This section collects the formation energy, mean nearest-neighbour distance and density of states near the Fermi level of 18 crystals of space group R-3m. Every value was obtained from RPBE calculations carried out in SIESTA 5.4.2.

```
crystal     formation energy (eV/atom)  mean nearest-neighbour distance (Å)  DOS within 0.2 eV of the Fermi level (states/eV per atom)
Hf2Ti2C3N                       -1.160                                 2.24                                                      0.148
Al2PN                           -0.428                                 2.25                                                      0.199
Hf3NbN4                         -1.568                                 2.26                                                      0.346
Hf2Ta3C5                        -0.818                                 2.27                                                      0.257
Zr5CN4                          -1.634                                 2.31                                                      0.324
Al2SbP                          -0.132                                 2.65                                                      0.384
Zn4GaAuOs2                       0.224                                 2.67                                                      0.378
Zn4GaHgOs2                       0.314                                 2.67                                                      0.415
MgZn4GaOs2                       0.196                                 2.67                                                      0.401
Zn4GaCdOs2                       0.303                                 2.68                                                      0.395
WMo                              0.400                                 2.74                                                      0.799
Ru3Mo2                           0.141                                 2.75                                                      1.280
Ru3W2                            0.163                                 2.76                                                      1.216
Nb2Ru3                           0.104                                 2.77                                                      1.185
CuAu4                            0.004                                 2.82                                                      0.298
LiAu4                           -0.182                                 2.82                                                      0.283
AgAu4                           -0.020                                 2.96                                                      0.282
CdAu4                           -0.032                                 2.98                                                      0.296
```

The formation energy and the density of states near the Fermi level broadly rise together. Where the formation energy is higher, the density of states near the Fermi level is usually higher too. The trend does not hold for every pair. For AgAu4 the formation energy is -0.020 eV/atom, higher than the -1.568 eV/atom of Hf3NbN4, but the density of states near the Fermi level of AgAu4 is 0.282 states/eV per atom, which is lower than the 0.346 states/eV per atom found for Hf3NbN4. Another such case concerns Al2PN and Zr5CN4. Of the two, Al2PN has the higher formation energy, -0.428 eV/atom as opposed to -1.634 eV/atom. Even so, its density of states near the Fermi level is lower, with 0.199 states/eV per atom for Al2PN and 0.324 states/eV per atom for Zr5CN4. For the 3 crystals that contain ruthenium, the density of states near the Fermi level averages 1.227 states/eV per atom. The remaining entries average 0.347 states/eV per atom. The two ends of the range in density of states near the Fermi level are marked by Ru3Mo2, with 1.280 states/eV per atom, and by Hf2Ti2C3N, with 0.148 states/eV per atom.

Calculations of this kind do not show whether all of these crystals can actually be made, and some of them exist only on paper.